Band gap, elastic constant C11 and density computed for crystals of two elements

The band gap, elastic constant C11 and density of 7 crystals of two elements are given in the table. All of them were obtained from calculations with rVV10 in Quantum ESPRESSO 7.5.

| crystal | band gap (eV) | C11 (GPa) | density (g/cm³) |
|---|---|---|---|
| MgS (zinc blende) | 3.246 | 72 | 2.036 |
| BN (R3m) | 4.088 | 862 | 2.276 |
| MgO (rock salt) | 4.459 | 275 | 3.481 |
| LaMg (CsCl type) | 0.000 | 49 | 4.365 |
| ZrSi (rock salt) | 0.000 | 260 | 4.960 |
| LaIn (CsCl type) | 0.000 | 62 | 6.745 |
| InN (rock salt) | 0.000 | 239 | 7.989 |

The elastic constant C11 and the band gap mostly move together in this table, with a higher elastic constant C11 usually meaning a larger band gap. Compare ZrSi with MgS: the elastic constant C11 is 260 GPa for ZrSi and 72 GPa for MgS, so ZrSi has the higher elastic constant C11. Even so, its band gap of 0.000 eV is smaller than the 3.246 eV of MgS. The elastic constant C11 ranges from 49 GPa for LaMg up to 862 GPa for BN.